The table lists 11 crystals of space group R3m with their density and formation energy, calculated with PBE+rVV10L in VASP 6.6.1. The mean atomic mass was obtained from the chemical formula rather than from the calculations. Not all of these crystals have been made, and calculations like these cannot show whether they can be.

```
crystal      density (g/cm³)  formation energy (eV/atom)  mean atomic mass (u)
TaS2                     6.9                       −1.12                 81.69
Zn2AsBr                  4.6                       −0.39                 71.40
Bi5Sb3                   8.6                        0.00                176.27
GeBi2Te2Se2              7.2                       −0.27                129.10
AlBAsN                   4.2                       −0.58                 31.68
GeSb2Te2Se2              6.1                       −0.19                104.18
SnBiSbTe4                6.8                       −0.22                137.12
ZnGeAs2                  5.1                       −0.07                 71.96
In2SbAs                  5.5                       −0.11                106.58
InBSbP                   5.2                        0.13                 69.59
Zn2BiBr                  5.5                       −0.14                104.91
```

The formation energy ranges from −1.12 eV/atom for TaS2 to 0.13 eV/atom for InBSbP. In this table, the formation energy and the mean atomic mass show no clear relation. Of the crystals listed, 5 contain antimony. Their mean formation energy is −0.08 eV/atom, compared with −0.43 eV/atom for the others.